Results for crystals of space group C2/m: static permittivity and transverse speed of sound

Calculated static permittivity and transverse speed of sound are given for 11 crystals of space group C2/m. The calculations used PBEsol and were run in VASP 6.6.1.

```
crystal     static relative permittivity  transverse speed of sound (km/s)
Zn3CdF8                              8.3                              2.45
In2Si2O7                             9.4                              3.56
Na2AlGaO4                            9.5                              4.47
AlCu3Rh2O6                          11.2                              2.90
Si3GeO8                             11.5                              6.27
Li2AlGaO4                           13.4                              4.65
ScGaO3                              13.4                              3.76
HfGeO4                              14.6                              2.23
LiNbO3                              17.9                              3.09
Sr2HfSnO6                           22.5                              3.39
Sc2AlIn3N6                          49.5                              4.18
```

At the upper end of the transverse speed of sound range is Si3GeO8 with 6.27 km/s. At the lower end is HfGeO4 with 2.23 km/s. The transverse speed of sound and the static permittivity show no consistent trend with respect to each other here. Whether each of these crystals can be synthesised is not shown by calculations of this kind, and some are known only on paper.